A survey of crystals of space group P6_3/mcm: computed mean nearest-neighbour distance, Debye temperature, Poisson's ratio and elastic constant C44

For 7 crystals of space group P6_3/mcm, the mean nearest-neighbour distance, Debye temperature, Poisson's ratio and elastic constant C44 listed in the table are results of calculations carried out with UPET at the PET-OMAD-S level.

\begin{tabular}{lrrrr}
\hline
crystal & mean nearest-neighbour distance (Å) & elastic Debye temperature (K) & Poisson's ratio & C44 (GPa) \\
\hline
Ca5Bi3 & 3.175 & 218.86 & 0.212 & 20.43 \\
Sr6GaAs5 & 2.828 & 224.78 & 0.235 & 16.72 \\
Sr6GaP5 & 2.749 & 273.79 & 0.240 & 20.54 \\
Hf3Nb2Al3 & 2.764 & 299.43 & 0.313 & 54.65 \\
Zr3Nb2Al3 & 2.784 & 342.51 & 0.323 & 44.50 \\
Hf3Ti2Si3 & 2.662 & 379.14 & 0.257 & 67.94 \\
Ti2Nb3Si3 & 2.582 & 408.02 & 0.338 & 38.33 \\
\hline
\end{tabular}

- The mean nearest-neighbour distance spans the range from 2.582 Å for Ti2Nb3Si3 to 3.175 Å for Ca5Bi3.
- The data suggest that the mean nearest-neighbour distance is generally smaller in crystals whose Debye temperature is higher.
- One departure from the trend concerns Zr3Nb2Al3 and Sr6GaP5. Although the Debye temperature of Zr3Nb2Al3 is higher, at 342.51 K compared with 273.79 K, its mean nearest-neighbour distance is larger, 2.784 Å against 2.749 Å.